### Results for crystals that contain nickel: volume per atom and formation energy

The table lists the volume per atom and formation energy of 13 crystals that contain nickel, calculated with PBE in VASP.

```
crystal     structure  volume per atom (Å³)  formation energy (eV/atom)
SmNiGe3          Cmmm                 18.69                      -0.596
Al3Ga3Ni10         Pm                 11.75                      -0.471
Al2GaNi4Ge     P4/mmm                 12.30                      -0.448
Al3Ni            Pnma                 14.73                      -0.415
CoNiSiGe           Pm                 12.72                      -0.386
NiRu2Si6       I4/mmm                 14.56                      -0.311
LaNi5          P6/mmm                 14.37                      -0.286
MnAlNi6        P4/mmm                 11.33                      -0.278
Al5Ni          P4/mmm                 15.01                      -0.211
Ni4Sn3Sb9          Cm                 24.38                      -0.149
CoNi2Cu          P4mm                 11.14                       0.050
Ni5Ag2Au8        Pnnm                 15.47                       0.091
NiMo2          I4/mmm                 14.41                       0.208
```

- Of all entries, NiMo2 reaches the highest formation energy (0.208 eV/atom), while SmNiGe3 shows the lowest (-0.596 eV/atom).
- Sorting by formation energy leaves the volume per atom without a recognizable pattern.
- Averaged over the 3 crystals that contain germanium, the formation energy is -0.477 eV/atom, compared with -0.177 eV/atom for the rest.